### Calculated Poisson's ratio, mean nearest-neighbour distance, shear modulus and Debye temperature: crystals that contain indium

Here we have 20 crystals that contain indium, and for each one the table lists the Poisson's ratio, mean nearest-neighbour distance, shear modulus and Debye temperature, all calculated with PET-MAD-S 1.6 in UPET. Here the calculations say nothing about whether each crystal can be made. Some of them exist only on paper.

```
crystal        structure  Poisson's ratio  mean nearest-neighbour distance (Å)  shear modulus (GPa)  elastic Debye temperature (K)
InAuPtSn            P3m1           0.3619                               2.7454                   27                         180.90
BaSrIn6            Fm-3m           0.2431                               3.4704                   20                         189.06
In4GeSb2Se         I-42m           0.3169                               2.6902                   19                         194.59
In3TlAs3P           Amm2           0.3097                               2.6188                   24                         221.83
In3SbAsP              Cm           0.3044                               2.6200                   24                         228.40
MgIn2SnAs4            P1           0.3086                               2.6148                   23                         235.41
Sr4Al3InSn4         P3m1           0.2322                               2.9779                   26                         247.81
GaIn4As5             I-4           0.2873                               2.5517                   28                         248.56
In2Cu2SeS3            C2           0.3434                               2.3643                   23                         257.09
AlGaInSb2P        C222_1           0.2688                               2.5662                   30                         270.70
Ga3InSb2P2           R3m           0.2630                               2.5109                   33                         285.76
GaInS3          P6_3/mmc           0.3398                               2.4618                   29                         309.28
Al2In4As3N3           Cm           0.3215                               2.1716                   37                         321.81
AlInCu2W4O16          C2           0.3235                               1.8752                   52                         383.54
BeInN             P2_1/c           0.2375                               1.8834                   43                         384.46
GaIn2N3             P3m1           0.3125                               2.0480                   64                         429.19
Al2Ga3InAs2N4         P1           0.2699                               2.0408                   71                         487.85
Zr3InN4            Pm-3m           0.2668                               2.3103                  116                         563.90
Sc2AlIn3N6          C2/m           0.2552                               2.1746                  121                         628.96
InB2N3            Cmc2_1           0.2574                               1.6833                  183                         904.60
```

Nothing in the table has a shear modulus above that of InB2N3, 183 GPa, or below that of In4GeSb2Se, 19 GPa. On the whole, shear modulus and Debye temperature go up together, in the sense that crystals whose shear modulus is higher mostly have a higher Debye temperature.

Take InAuPtSn and MgIn2SnAs4, though. The shear modulus of InAuPtSn is higher, 27 GPa to 23 GPa, but its Debye temperature, at 180.90 K, is lower than the 235.41 K of MgIn2SnAs4. The 7 crystals that contain nitrogen have a mean shear modulus of 91 GPa, and the rest a mean of 28 GPa.